Table of density and volume per atom for crystals of space group P4/m

Density and volume per atom of 12 crystals of space group P4/m, from PBE calculations in VASP. Unlike the other columns, mean atomic mass follows directly from the formula.

```
crystal	mean atomic mass (u)	density (g/cm³)	volume per atom (Å³)
NbSbTe8	123.55	6.244	32.9
GaNi5Hg4	116.55	12.765	15.2
MgTa11Si8	111.97	11.724	15.9
Y4GaPd4Bi	106.00	7.909	22.3
Ta5NbB4	104.09	13.597	12.7
Fe5CuRh4	75.44	9.407	13.3
MgZr11Si8	62.62	5.566	18.7
Sr2NbSnO6	48.29	5.590	14.3
Sc3P2	39.36	3.401	19.2
LaCeB4C4	37.03	5.471	11.2
Li2TaVO6	34.18	5.307	10.7
Li2TaPO6	32.18	5.503	9.7
```

Crystals with a higher mean atomic mass mostly have a larger volume per atom. Ta5NbB4 and Sc3P2 go against this. Ta5NbB4 has the higher mean atomic mass (104.09 u against 39.36 u) but a smaller volume per atom (12.7 Å³ against 19.2 Å³). Mean atomic mass hardly separates Y4GaPd4Bi and Ta5NbB4 (106.00 u, 104.09 u), but volume per atom does (22.3 Å³, 12.7 Å³).

Volumes from PBE tend to be slightly too large, which makes the densities slightly too low.